Listed here are the mean nearest-neighbour distance and minimum direct gap of 13 films with (001) faces that contain oxygen. Each value was computed with WC in SIESTA 5.4.2.

```
crystal        crystal structure                     film  mean nearest-neighbour distance (Å)  minimum direct gap (eV)
GeSnO4(001)                    –    8 Å, O at the surface                               1.9041                      0.9
WPbO4(001)                I4_1/a                    8.9 Å                               1.9246                      3.1
MgO(001)                       –  10 Å, Mg at the surface                               2.1076                      4.0
LaNbO4(001)               I4_1/a                    5.7 Å                               1.9507                      4.0
CO2(001)                P4_12_12                    9.9 Å                               1.3478                      5.4
LiAlO2(001)             P4_12_12                    6.3 Å                               1.7565                      3.8
Mg3Ge2O5(001)                  –  10 Å, Ge at the surface                               2.0760                      2.6
La4Y2O9(001)                C2/m                    8.8 Å                               2.2899                      4.1
HfTiO4(001)                    –    7 Å, O at the surface                               1.9154                      3.4
HfTiSeO3(001)                  –   7 Å, Se at the surface                               2.0375                      1.4
Ba2SnO4(001)              I4/mmm                   20.2 Å                               2.2529                      2.4
SnO2(001)                 rutile                    6.4 Å                               2.0185                      0.6
BaO(001)               rock salt                    8.2 Å                               2.6695                      2.2
```

Sorting these crystals by mean nearest-neighbour distance gives no clear order in minimum direct gap. CO2(001) has the largest minimum direct gap in the table, 5.4 eV. SnO2(001) has the smallest minimum direct gap, 0.6 eV. GeSnO4(001) and HfTiO4(001) have nearly the same mean nearest-neighbour distance, 1.9041 Å and 1.9154 Å. Their minimum direct gap differs clearly, 0.9 eV against 3.4 eV.